Calculated volume per atom, density, lattice parameter c and lattice parameter b for crystals of space group Ccce

For 13 crystals of space group Ccce, the volume per atom, density, lattice parameter c and lattice parameter b given below were calculated with PET-MAD-S 1.6 using UPET 0.3.1.

```
crystal  volume per atom (Å³)  density (g/cm³)  c (Å)  b (Å)
PtGe4                   17.83            9.046  5.871  10.31
AuSi4                   16.07            6.391  5.609  10.41
AuGe4                   19.13            8.462  5.904  10.85
IrSn4                   23.21            9.546  6.356  11.51
PtSn4                   24.03            9.259  6.432  11.62
PdSn4                   24.21            7.975  6.426  11.69
AuSn4                   25.58            8.721  6.529  12.01
In4Cu                   23.19            7.489  6.175  12.13
In4Au                   24.57            8.870  6.350  12.29
PdPb4                   28.00           11.094  6.719  12.40
PtPb4                   28.16           12.077  6.698  12.55
AuBi4                   29.94           11.458  6.774  12.91
Cd4Au                   22.61            9.500  5.990  12.99
```

Crystals with a larger lattice parameter c mostly have a higher density as well. PdSn4 and PtGe4 go against this tendency: PdSn4 has the larger lattice parameter c (6.426 Å against 5.871 Å), yet its density, 7.975 g/cm³, is lower than that of PtGe4, 9.046 g/cm³. AuSn4 and Cd4Au form a further exception: AuSn4 has the larger lattice parameter c (6.529 Å against 5.990 Å), yet its density of 8.721 g/cm³ is lower than the 9.500 g/cm³ of Cd4Au. Along PtGe4 9.046 g/cm³, PtSn4 9.259 g/cm³, PtPb4 12.077 g/cm³, where one element is replaced by the next in its group, the density grows step by step.